Data on point defects in crystals that contain tantalum: distance to the site's neighbours and substitution energy

Listed here are 13 point defects in crystals that contain tantalum with their distance to the site's neighbours and substitution energy. All values were calculated with PBEsol in VASP 6.6.1.

| crystal | crystal structure | defect | mean distance to neighbours (Å) | substitution energy (eV) |
|---|---|---|---|---|
| TaAlO4 | Cmmm | W-doped, cell of 24 atoms | 1.9649 | 2.81 |
| TaCuS3 | Pnma | W-doped, cell of 40 atoms | 2.5028 | 1.76 |
| Hf2TaNbN4 | P-6m2 | Na-doped, cell of 32 atoms | 2.2929 | 1.75 |
| Ta2Cd2O7 | Fd-3m | Tl-doped, cell of 44 atoms | 2.3974 | 1.01 |
| YTaBe2Si2 | P-3m1 | La-doped, cell of 24 atoms | 3.0080 | 0.66 |
| TaRu3 | Cu3Au type | Mo-doped, cell of 32 atoms | 2.6916 | 0.66 |
| TaNb5C6 | R32 | S-doped, cell of 24 atoms | 2.3290 | 0.64 |
| TaVO5 | P4/nmm | Ti-doped, cell of 28 atoms | 1.8026 | 0.42 |
| TaNbN | P3m1 | V-doped, cell of 27 atoms | 2.0443 | 0.08 |
| TiTaAl6 | P4/mmm | Si-doped, cell of 32 atoms | 2.7949 | -0.14 |
| TaCo3Ni3Mo | Amm2 | Ti-doped, cell of 32 atoms | 2.5297 | -0.36 |
| TaS2 | – | Cl-doped, sheet, cell of 36 atoms | 2.6568 | -0.48 |
| TaWMoN3 | P3m1 | Zr-doped, cell of 24 atoms | 2.2395 | -3.49 |

Of all entries, W-doped TaAlO4 has the highest substitution energy (2.81 eV) and Zr-doped TaWMoN3 the lowest (-3.49 eV). Between substitution energy and distance to the site's neighbours, the table shows no evident trend. Split by whether they contain oxygen, the crystals give mean values of substitution energy of 1.41 eV for the 3 that do and 0.11 eV for those that do not. All defects here carry no charge. Their energies refer to atoms exchanged with the pure elements.